The lattice parameter a, formation energy and density shown here for 8 crystals of space group P-3m1 that contain gold were not measured but calculated, with SevenNet-0 as implemented in SevenNet.

```
crystal      a (Å)  formation energy (eV/atom)  density (g/cm³)
In2Au3      4.6973                       −0.18             12.2
NdAuPb      4.8134                       −0.52             10.7
AlAu2PbO4   3.1967                       −1.11             10.1
NiAuSn2     4.1966                       −0.25             10.1
ScGaAu2O4   3.1660                       −1.71              8.9
ScGaAu2Se4  3.9674                       −0.71              6.5
ScGaAu2S4   3.7555                       −0.83              5.9
Li2Mg3Au    4.6939                       −0.32              4.3
```

Crystals with a larger lattice parameter a generally also had a higher formation energy. An exception to this tendency was NdAuPb: its lattice parameter a was larger than that of NiAuSn2 (4.8134 Å against 4.1966 Å), yet its formation energy was lower (−0.52 eV/atom against −0.25 eV/atom).